Computed minimum optical phonon frequency and shear modulus of crystals that contain potassium

Here 13 crystals that contain potassium are listed with minimum optical phonon frequency and shear modulus. These values were calculated in UPET 0.3.1 with PET-OMat-S.

| crystal | structure | min. optical phonon at Γ (cm⁻¹) | shear modulus (GPa) |
|---|---|---|---|
| K3Na3Cu6As4 | Cm | 42.24 | 10.9 |
| KNaTe | P4/nmm | 59.37 | 9.3 |
| K2HfMoO6 | P4/mmm | -270.69 | 99.1 |
| RbKCd2F6 | Fm-3m | -81.92 | 21.9 |
| KMgAs | P4/nmm | 95.41 | 17.7 |
| KNa2Cl3 | Immm | 61.84 | 11.1 |
| KScAl2Au2 | Cm | 61.67 | 17.7 |
| KSbSO2 | P4mm | 96.45 | 30.8 |
| KAlC2O6 | R-3 | 124.58 | 37.5 |
| K4CrCuS4 | I222 | 53.40 | 10.6 |
| K3Bi2SbO9 | P4/mmm | 61.13 | 72.2 |
| KNaLi2Se2 | P4mm | 76.27 | 13.2 |
| Cs3KAg2Sb2 | Pm | 33.77 | 5.4 |

The minimum optical phonon frequency does not follow the shear modulus in any clear way here. The minimum optical phonon frequency ranges from -270.69 cm⁻¹ for K2HfMoO6 to 124.58 cm⁻¹ for KAlC2O6.

Imaginary phonon frequencies are listed here as negative numbers. Where one appears, the structure is not stable in this form.